**Estimated Vickers hardness, band gap and bulk modulus of elemental crystals**

For 8 elemental crystals, estimated Vickers hardness, band gap and bulk modulus were calculated with PBE using VASP and are tabulated below.

```
crystal  structure  estimated Vickers hardness (GPa)  band gap (eV)  bulk modulus (GPa)
C          diamond                              78.1            4.1                 434
Si         diamond                               9.5            0.6                  89
Si             R-3                               9.5            0.0                  80
Si            C2/m                               8.2            0.3                  81
Si            Cmcm                               7.2            0.5                  78
Ge        P6_3/mmc                               6.6            0.0                  60
Ge        P4_32_12                               6.5            0.3                  53
Sn        P6_3/mmc                               3.2            0.0                  36
```

At 78.1 GPa, the estimated Vickers hardness of C is the highest estimated Vickers hardness in the table. At 3.2 GPa, that of Sn is the lowest estimated Vickers hardness. Crystals with a higher bulk modulus mostly have a higher estimated Vickers hardness. The trend does not hold for Si (C2/m) and Si (R-3). Si (C2/m) has the higher bulk modulus, 81 GPa against 80 GPa, but its estimated Vickers hardness is lower, 8.2 GPa against 9.5 GPa.